The band gap, mean nearest-neighbour distance and Young's modulus of 9 crystals that contain lithium are given in the table below. None of these values is measured: each was calculated with LDA in GPAW.

\begin{tabular}{lrrrr}
\hline
crystal & structure & band gap (eV) & mean nearest-neighbour distance (Å) & Young's modulus (GPa) \\
\hline
Li2HF & C2/m & 4.8 & 1.9704 & 118.66 \\
Li6H5F & C2/m & 3.6 & 1.9705 & 105.55 \\
Li9BiSb2 & Immm & 0.6 & 2.7771 & 67.01 \\
LiAlSi & half-Heusler & 0.0 & 2.5358 & 133.36 \\
LiAlGe & half-Heusler & 0.0 & 2.5602 & 127.02 \\
Li2AlAg & Heusler & 0.0 & 2.6409 & 62.64 \\
Li3Ga & Fm-3m & 0.0 & 2.6844 & 48.27 \\
Li2Y & cubic Laves & 0.0 & 3.0187 & 23.74 \\
Li5Mg3 & Cmmm & 0.0 & 2.8901 & 31.11 \\
\hline
\end{tabular}

Looking at the Young's modulus, the two ends of the range are LiAlSi at 133.36 GPa and Li2Y at 23.74 GPa. There is a general tendency for the Young's modulus to be lower where the mean nearest-neighbour distance is larger.

LiAlSi goes against this. Its mean nearest-neighbour distance is larger than that of Li2HF (2.5358 Å against 1.9704 Å), yet its Young's modulus is higher (133.36 GPa against 118.66 GPa). Another case that does not fit is LiAlGe against Li6H5F. Although LiAlGe has the larger mean nearest-neighbour distance, at 2.5602 Å rather than 1.9705 Å, its Young's modulus of 127.02 GPa is higher than the 105.55 GPa calculated for Li6H5F. The 3 crystals that contain aluminium have a mean Young's modulus of 107.67 GPa, whereas the others have a mean of 65.72 GPa.

Band gaps calculated with LDA are usually smaller than measured ones.